### Calculated density and formation energy of crystals that contain arsenic

We calculated the density and formation energy of 8 crystals that contain arsenic with PBEsol, using VASP 6.6.1, and collected the results in the table. The formula alone determines the mean atomic mass, so that column is not a result of the calculations.

| crystal | structure | density (g/cm³) | mean atomic mass (u) | formation energy (eV/atom) |
|---|---|---|---|---|
| Al3GaAsP3 | Pmm2 | 3.15 | 39.81 | -0.49 |
| Al3As2P | Imm2 | 3.28 | 43.63 | -0.48 |
| Al2InSb2As | Cm | 4.71 | 81.20 | -0.16 |
| AlGa7As6P2 | Cm | 4.83 | 64.16 | -0.34 |
| AlIn2Sb2As | Cm | 5.22 | 95.84 | -0.14 |
| Ga4As2PN | Ama2 | 5.29 | 59.21 | -0.30 |
| TlAuAs2 | P4/mmm | 10.33 | 137.80 | 0.18 |
| Ta2AsP | P-6m2 | 11.95 | 116.95 | -0.81 |

In most cases a crystal with a higher density than another also has a higher mean atomic mass. Al2InSb2As and Ga4As2PN break the rule: Ga4As2PN has a higher density (5.29 g/cm³ against 4.71 g/cm³) and still a lower mean atomic mass (59.21 u against 81.20 u). Although the atoms of Al2InSb2As are heavier than those of Ga4As2PN, it is the less dense of the two, because its volume per atom of 28.622 Å³ is larger than the 18.595 Å³ of Ga4As2PN. Mean density: 4.24 g/cm³ for the 5 crystals that contain aluminium, 9.19 g/cm³ for all others.